A look at ionisation energy and band gap in films that contain indium

The table below lists the ionisation energy and band gap of 10 films that contain indium, all calculated with HSEsol in VASP 6.6.1. Structural relaxation was done beforehand, with PBEsol.

```json
[
  {"crystal": "Sc5Al5In10P4N16(010)", "crystal structure": "–", "film": "8 Å, P at the surface", "ionisation energy (eV)": 6.23, "band gap (eV)": 2.1},
  {"crystal": "Al3InN4(11-20)", "crystal structure": "P3m1", "film": "8.0 Å", "ionisation energy (eV)": 6.12, "band gap (eV)": 2.5},
  {"crystal": "Sc5Al5In10As4N16(010)", "crystal structure": "–", "film": "8 Å, As at the surface", "ionisation energy (eV)": 6.11, "band gap (eV)": 1.9},
  {"crystal": "Al2InP3(11-20)", "crystal structure": "P3m1", "film": "7.9 Å", "ionisation energy (eV)": 6.09, "band gap (eV)": 2.0},
  {"crystal": "Sc5Al5In10Sb4N16(010)", "crystal structure": "–", "film": "8 Å, Sb at the surface", "ionisation energy (eV)": 5.88, "band gap (eV)": 1.6},
  {"crystal": "InP(110)", "crystal structure": "zinc blende", "film": "8.3 Å", "ionisation energy (eV)": 5.69, "band gap (eV)": 1.9},
  {"crystal": "InTe(010)", "crystal structure": "C2/m", "film": "4.5 Å", "ionisation energy (eV)": 5.50, "band gap (eV)": 1.3},
  {"crystal": "In20As3P15N2(11-20)", "crystal structure": "–", "film": "10 Å, N at the surface", "ionisation energy (eV)": 5.49, "band gap (eV)": 1.4},
  {"crystal": "In3Sb2P(010)", "crystal structure": "Imm2", "film": "20.1 Å", "ionisation energy (eV)": 4.99, "band gap (eV)": 0.8},
  {"crystal": "YScIn2N4(11-20)", "crystal structure": "R-3m", "film": "8.3 Å", "ionisation energy (eV)": 4.34, "band gap (eV)": 0.9}
]
```

As a rule, band gap and ionisation energy rise together in this table. Not every pair fits. With a band gap of 2.5 eV, Al3InN4(11-20) is ahead of Sc5Al5In10P4N16(010) at 2.1 eV, but its ionisation energy of 6.12 eV is lower than the 6.23 eV of Sc5Al5In10P4N16(010).

Looking at band gap alone, Al3InN4(11-20) leads with 2.5 eV, and In3Sb2P(010) trails with 0.8 eV. On average, the band gap comes to 2.0 eV for the 5 crystals that contain aluminium, and to 1.3 eV for the rest.